### Defect formation energy, density of states near the Fermi level and maximum shift of a host atom for point defects in crystals that contain tantalum

For 16 point defects in crystals that contain tantalum I ran PBEsol calculations in Quantum ESPRESSO. The table gives the resulting defect formation energy, density of states near the Fermi level and maximum shift of a host atom.

| crystal | crystal structure | defect | defect formation energy (eV) | DOS within 0.4 eV of the Fermi level (states/eV per atom) | max. shift of a host atom (Å) |
|---|---|---|---|---|---|
| TaVN2 | P-6 | V vacancy (site 2 of 3), cell of 35 atoms | 5.3 | 0.3 | 0.09 |
| ZrTa3C4 | Pm-3m | Ta vacancy, cell of 31 atoms | 5.2 | 0.3 | 0.09 |
| TaC | I4/mmm | N interstitial, −1.6% biaxial strain in the (001) plane, cell of 33 atoms | 4.4 | 0.3 | 0.24 |
| TaWMoP3 | Amm2 | P vacancy (next to 2 Mo and 4 Ta), cell of 29 atoms | 3.6 | 0.5 | 0.07 |
| TaNbVC3 | P3m1 | C interstitial, cell of 25 atoms | 3.3 | 0.4 | 0.45 |
| TaNbN | P3m1 | N vacancy, cell of 26 atoms | 3.1 | 0.5 | 0.04 |
| TaWMo2Si8 | Pmmm | Ta-on-Si antisite (next to 4 Mo, 5 Si and 1 Ta), cell of 24 atoms | 2.6 | 0.3 | 0.04 |
| TaNbAl6 | C2/m | C interstitial, cell of 25 atoms | 1.7 | 0.2 | 0.13 |
| TaMoN2 | P-6m2 | Mo-on-Ta antisite, cell of 36 atoms | 1.2 | 0.4 | 0.02 |
| TaNbN2 | P-6m2 | H interstitial, cell of 37 atoms | 1.0 | 0.2 | 0.06 |
| TiTaNbC3 | Imm2 | Nb-on-Ti antisite, cell of 30 atoms | 0.8 | 0.3 | 0.03 |
| Ti2TaNbC4 | R3m | Nb-on-Ti antisite (site 2 of 2), cell of 32 atoms | 0.6 | 0.3 | 0.02 |
| TiTaNbN3 | Pmm2 | Ta-on-Ti antisite, cell of 24 atoms | 0.4 | 0.4 | 0.03 |
| TaW6Mo | P2/m | Mo-on-Ta antisite, cell of 32 atoms | 0.2 | 0.5 | 0.02 |
| TaNbMo2 | I4/mmm | Mo-on-Ta antisite, −3% biaxial strain in the (001) plane, cell of 32 atoms | 0.1 | 0.6 | 0.02 |
| TiTaNb2Si4 | Pmm2 | Ti-on-Nb antisite (next to 6 Si and 4 Ti), cell of 32 atoms | -0.2 | 0.5 | 0.08 |

A higher defect formation energy tends to go with a larger maximum shift of a host atom, though not in every case. Compare the Mo-on-Ta antisite in TaMoN2 and the Ti-on-Nb antisite in TiTaNb2Si4. The defect formation energy of the Mo-on-Ta antisite in TaMoN2 is higher (1.2 eV against -0.2 eV), but its maximum shift of a host atom, 0.02 Å, is smaller than that of the Ti-on-Nb antisite in TiTaNb2Si4, 0.08 Å. Crystals that contain carbon (5 of them) show a mean maximum shift of a host atom of 0.17 Å. The others show 0.05 Å. Defect energies are for neutral defects, with atoms exchanged with the pure elements.